## Comparison of volume per atom, band gap and effective electron mass across crystals with the cubic perovskite structure

For 8 crystals with the cubic perovskite structure, we calculated the volume per atom, band gap and effective electron mass with optB88-vdW in CP2K 2026.2, and the results are collected below. The mean atomic mass was worked out from the formula of each crystal, not from the calculations.

| crystal | volume per atom (Å³) | mean atomic mass (u) | band gap (eV) | electron mass (mₑ) |
|---|---|---|---|---|
| SrZrO3 | 14.55 | 45 | 3.3 | 0.495 |
| CsHgF3 | 20.04 | 78 | 0.7 | 0.326 |
| CsCaF3 | 18.79 | 46 | 7.1 | 0.448 |
| CsCdF3 | 18.58 | 60 | 3.3 | 0.408 |
| CsGeCl3 | 29.86 | 62 | 1.1 | 0.194 |
| CsPbCl3 | 36.80 | 89 | 2.1 | 0.274 |
| SrSnO3 | 13.99 | 51 | 0.8 | 0.157 |
| CsCdCl3 | 29.72 | 70 | 1.7 | 0.239 |

There is a general tendency here: where the volume per atom is larger, the mean atomic mass is usually higher as well. One exception is CsGeCl3 against CsHgF3: CsGeCl3 has the larger volume per atom (29.86 Å³ against 20.04 Å³), yet its mean atomic mass is lower, at 62 u compared with 78 u. Of all the entries, CsPbCl3 comes out with the largest volume per atom (36.80 Å³) and SrSnO3 with the smallest volume per atom (13.99 Å³).